The table lists the outward shift of the neighbours, maximum shift of a host atom and density of states near the Fermi level of 8 point defects in crystals that contain tin. We calculate all values with PBEsol in the unnamed plane-wave code.

| crystal | crystal structure | defect | mean outward shift of neighbours (Å) | max. shift of a host atom (Å) | DOS within 0.4 eV of the Fermi level (states/eV per atom) |
|---|---|---|---|---|---|
| Sn | diamond | Sn vacancy, cell of 31 atoms | -0.65 | 0.65 | 0.338 |
| Li7Sn2 | Cmmm | Li-on-Sn antisite (next to 13 Li and 1 Sn), cell of 36 atoms | 0.07 | 0.14 | 0.219 |
| Si5Sn2 | R3m | Si-on-Sn antisite (site 2 of 4), cell of 42 atoms | -0.18 | 0.22 | 0.077 |
| Si2GeSn | P-6m2 | Sn vacancy, cell of 31 atoms | -0.59 | 0.69 | 0.231 |
| Cu6SnO8 | Fm-3m | O vacancy, cell of 29 atoms | -0.13 | 0.27 | 0.445 |
| Ni2Cu3AgSn2 | Pm | Ag-on-Sn antisite (site 1 of 2), cell of 32 atoms | -0.01 | 0.06 | 0.455 |
| CoSn2 | I4/mcm | Sn vacancy, cell of 23 atoms | -0.02 | 0.22 | 0.671 |
| ZnSnSbAs | R3m | As vacancy, cell of 27 atoms | 0.31 | 0.65 | 0.142 |

The highest density of states near the Fermi level we find is that of the Sn vacancy in CoSn2, 0.671 states/eV per atom, and the lowest density of states near the Fermi level is that of the Si-on-Sn antisite in Si5Sn2, 0.077 states/eV per atom. The maximum shift of a host atom does not follow the density of states near the Fermi level in any clear way here.